## Distance to the site's neighbours, density of states near the Fermi level and change in volume per atom for point defects in crystals that contain tantalum

For 9 point defects in crystals that contain tantalum, the table lists distance to the site's neighbours, density of states near the Fermi level and change in volume per atom as calculated at the LDA level in VASP 6.6.1.

```
crystal,crystal structure,defect,mean distance to neighbours (Å),DOS within 0.4 eV of the Fermi level (states/eV per atom),change in volume (%)
TiTaCo6,P4/mmm,"Zr-doped, cell of 32 atoms",2.550,1.224,0.722
TaCo6W,P-6m2,"16.7% Ni, +0.75% biaxial strain in the (0001) plane",2.507,0.849,0.279
TaTeSe,R3m,25% Bi,2.902,0.703,1.675
TaMo4,I4/m,"Zr-doped, cell of 25 atoms",2.767,0.531,0.653
TaNbC2,P-6m2,"S-doped, cell of 32 atoms",2.320,0.414,2.498
TiTa2NbC4,Cmmm,25% Ge,2.467,0.404,14.906
TaNbN2,Pmm2,25% C,2.210,0.329,1.238
TaV2N3,P-6m2,16.7% O,2.094,0.279,0.613
HfTaC2,R-3m,12.5% Cl,2.479,0.214,5.516
```

Where the density of states near the Fermi level is higher, the distance to the site's neighbours tends to be larger too. Zr-doped TiTaCo6 goes against this. Its density of states near the Fermi level is higher than that of TaTeSe with 25% Bi (1.224 states/eV per atom against 0.703 states/eV per atom), yet its distance to the site's neighbours is smaller (2.550 Å against 2.902 Å).

Another case I noted: the density of states near the Fermi level of TaCo6W with 16.7% Ni is higher than that of Zr-doped TaMo4 (0.849 states/eV per atom and 0.531 states/eV per atom), while its distance to the site's neighbours, at 2.507 Å, is smaller than the 2.767 Å I obtained for Zr-doped TaMo4. I find the largest value of distance to the site's neighbours for TaTeSe with 25% Bi, 2.902 Å, and the smallest for TaV2N3 with 16.7% O, 2.094 Å. Among the 3 entries that contain niobium, the distance to the site's neighbours averages 2.332 Å. The remaining crystals average 2.550 Å.